Calculated maximum gap near the Fermi level and defect formation energy are given for 8 point defects in crystals that contain aluminium. The calculations were done with PBE in ABINIT.

| crystal | crystal structure | defect | max. gap near the Fermi level (eV) | defect formation energy (eV) |
|---|---|---|---|---|
| NbAlPb2O6 | P4/mmm | Al interstitial, cell of 31 atoms | 0.87 | 2.947 |
| Al2GaInO6 | R3 | Ga-on-In antisite, cell of 40 atoms | 2.93 | −0.789 |
| Mg2Al3GaO8 | C2/m | H interstitial, cell of 29 atoms | 3.05 | 3.132 |
| YSc2AlN4 | P2 | Al-on-Y antisite (site 2 of 2), cell of 32 atoms | 1.01 | 1.760 |
| GaAl3N4 | Cm | Li interstitial, cell of 33 atoms | 3.24 | 3.259 |
| GaAlP2 | R3m | Al-on-Ga antisite, cell of 28 atoms | 1.64 | −0.411 |
| AlGa3In2N6 | Cm | Al interstitial, cell of 37 atoms | 0.50 | 5.282 |
| Li2AlAgN2 | Pmn2_1 | Ag vacancy, cell of 23 atoms | 0.52 | −0.825 |

Of all entries, the maximum gap near the Fermi level of the Li interstitial in GaAl3N4 is largest (3.24 eV). That of the Al interstitial in AlGa3In2N6 is smallest (0.50 eV). The defect formation energy and the maximum gap near the Fermi level are not related in any clear way here.